## Calculated band gap, mean nearest-neighbour distance, work function and surface energy for films with (100) faces that contain lead

All values in the following table come from PBEsol calculations in GPAW 26.7.0 and give the band gap, mean nearest-neighbour distance, work function and surface energy of 7 films with (100) faces that contain lead.

| crystal | crystal structure | film | band gap (eV) | mean nearest-neighbour distance (Å) | work function (eV) | surface energy (J/m²) |
|---|---|---|---|---|---|---|
| CdPb2S3(100) | Immm | 6.0 Å | 0.000 | 2.75 | 4.5 | 0.725 |
| Ge2SnPb(100) | Pmn2_1 | 8.8 Å | 0.000 | 2.67 | 4.4 | 0.681 |
| AlPb(100) | C2/m | 5.3 Å | 0.000 | 2.98 | 3.9 | 0.478 |
| GaSn2Pb2(100) | P2/c | 12.2 Å | 0.000 | 2.86 | 3.8 | 0.465 |
| MgPb(100) | Pmma | 16.0 Å | 0.000 | 3.18 | 3.8 | 0.450 |
| BaMg2Pb2(100) | P4/nmm | 9.9 Å | 0.000 | 3.05 | 3.5 | 0.639 |
| Y2Pd2Pb(100) | P4/mbm | 11.6 Å | 0.000 | 2.83 | 3.1 | 1.306 |

- Of all the crystals in the table, MgPb(100) has the largest mean nearest-neighbour distance at 3.18 Å, while Ge2SnPb(100) has the smallest at 2.67 Å.
- As a rule of thumb for this table, a larger mean nearest-neighbour distance goes along with a lower surface energy, though not in every case.
- The tendency does not hold for BaMg2Pb2(100) and GaSn2Pb2(100). Although the mean nearest-neighbour distance of BaMg2Pb2(100) is larger (3.05 Å against 2.86 Å), its surface energy is higher than that of GaSn2Pb2(100) (0.639 J/m² against 0.465 J/m²).